We have now calculated the surface energy and mean nearest-neighbour distance for 19 films with (110) faces, using MACE-MPA-0 in MACE 0.3.16, and the results are collected in the table.

```
crystal         crystal structure    film  surface energy (J/m²)  mean nearest-neighbour distance (Å)
HgSe(110)             zinc blende  19.9 Å                    0.1                                2.677
CsI(110)                CsCl type   9.9 Å                    0.1                                4.027
CdS(110)              zinc blende   4.2 Å                    0.3                                2.489
InSb(110)             zinc blende  11.7 Å                    0.4                                2.843
MgIn(110)                  P4/mmm  13.9 Å                    0.5                                3.171
SiO2(110)                  C222_1   4.3 Å                    0.6                                1.642
In2Ni3Bi2(110)               C2/m   4.0 Å                    0.7                                2.528
CdO(110)              zinc blende  10.9 Å                    0.7                                2.184
BaS(110)                rock salt   6.7 Å                    0.7                                3.174
HfVO4(110)                 I4_1md   9.5 Å                    0.7                                1.899
Au(110)                       bcc   4.7 Å                    0.8                                2.871
NbN(110)              zinc blende  11.8 Å                    0.8                                2.016
MgCu(110)                    P4mm   8.8 Å                    0.9                                2.594
Sc2AlN3(110)               I4/mmm   8.8 Å                    1.0                                2.086
ScRh(110)               CsCl type  13.5 Å                    1.5                                2.753
Ti2AlMo(110)              Heusler   4.4 Å                    1.8                                2.607
AgRu3(110)                 P4/mmm   5.7 Å                    2.1                                2.653
Al2CoRu(110)              Heusler  10.4 Å                    2.2                                2.509
AlRu(110)               CsCl type   4.2 Å                    2.3                                2.585
```

Knowing the surface energy of a crystal in this table tells us little about its mean nearest-neighbour distance. CsI(110) comes out on top for mean nearest-neighbour distance with 4.027 Å, while SiO2(110) sits at the bottom with 1.642 Å.